The table lists the maximum zone-centre phonon frequency without LO shift, band gap and density of 8 crystals of space group C2/c, calculated with r2SCAN in the unnamed code.

| crystal | max. phonon at Γ, no LO shift (cm⁻¹) | band gap (eV) | density (g/cm³) |
|---|---|---|---|
| V2S5 | 461.7 | 0.3 | 3.384 |
| Nb2S5 | 464.1 | 0.6 | 3.566 |
| Ta2S5 | 462.3 | 0.6 | 5.668 |
| Pb3TeSe2 | 130.8 | 0.8 | 8.032 |
| Sr3Si2As4 | 470.9 | 1.2 | 4.210 |
| Sc2InN3 | 617.3 | 1.8 | 5.785 |
| ScTaO4 | 821.8 | 4.3 | 7.294 |
| LuTaO4 | 824.2 | 4.6 | 9.822 |

At the extremes of density stand LuTaO4 with 9.822 g/cm³ and V2S5 with 3.384 g/cm³. The density mostly rises with the band gap: a larger band gap tends to come with a higher density. The trend fails for Sc2InN3 against Pb3TeSe2. With the larger band gap (1.8 eV against 0.8 eV), Sc2InN3 has the lower density (5.785 g/cm³ against 8.032 g/cm³). For V2S5 3.384 g/cm³, Nb2S5 3.566 g/cm³, Ta2S5 5.668 g/cm³, where only one element changes down its group, the density climbs at each step. The 3 crystals that contain sulfur average 4.206 g/cm³ in density, the others 7.029 g/cm³.